The table below gives calculated density of states near the Fermi level and work function for 20 films with (010) faces, obtained with LDA as implemented in GPAW. Before these calculations, all geometries had been optimised using PBEsol.

| crystal | crystal structure | film | DOS within 0.2 eV of the Fermi level (states/eV per atom) | work function (eV) |
|---|---|---|---|---|
| ZrTiSi2(010) | Pmn2_1 | 13.4 Å | 0.6 | 2.92 |
| Ti3MoCN(010) | Imm2 | 6.3 Å | 0.7 | 3.80 |
| ZrIr2MoSi2(010) | Pmc2_1 | 14.5 Å | 0.7 | 4.09 |
| TaNbB2(010) | Amm2 | 4.9 Å | 0.8 | 4.33 |
| AlNi2Pt2Si3(010) | – | 11 Å, Al at the surface | 0.4 | 4.38 |
| Sc4Hf2Pt9Si6(010) | – | 13 Å, Hf at the surface | 0.4 | 4.41 |
| Al3Cu(010) | C2/m | 5.6 Å | 0.4 | 4.49 |
| TiTaAl4(010) | Amm2 | 7.8 Å | 0.5 | 4.50 |
| TiNi(010) | – | 10 Å, Ni at the surface | 1.0 | 4.53 |
| Co4SiGe(010) | P2_1/m | 3.7 Å | 1.3 | 4.63 |
| CuAuSb(010) | Pmm2 | 10.5 Å | 0.3 | 4.76 |
| Nb2WMo(010) | Cmmm | 9.1 Å | 0.9 | 4.80 |
| TiSi2(010) | Fddd | 10.2 Å | 0.5 | 4.83 |
| NiAs2(010) | Pnnm | 5.8 Å | 0.8 | 4.87 |
| CoGe(010) | C2/m | 9.3 Å | 0.8 | 4.95 |
| WMo(010) | – | 9 Å, Mo at the surface | 0.8 | 4.98 |
| HfWO4(010) | Cmmm | 3.5 Å | 0.5 | 5.00 |
| NiPdSi2(010) | Pmn2_1 | 16.1 Å | 0.4 | 5.02 |
| MoP2(010) | Cmc2_1 | 11.1 Å | 0.2 | 5.08 |
| FeB4(010) | Pnnm | 10.5 Å | 0.3 | 6.02 |

At 6.02 eV, the work function of FeB4(010) is the largest in the table, whereas that of ZrTiSi2(010), at 2.92 eV, is the smallest. Sorting by density of states near the Fermi level does not bring the values of work function into any recognisable order. Of the crystals in the table, 5 contain titanium. Their mean work function is 4.12 eV, whereas the others average 4.79 eV.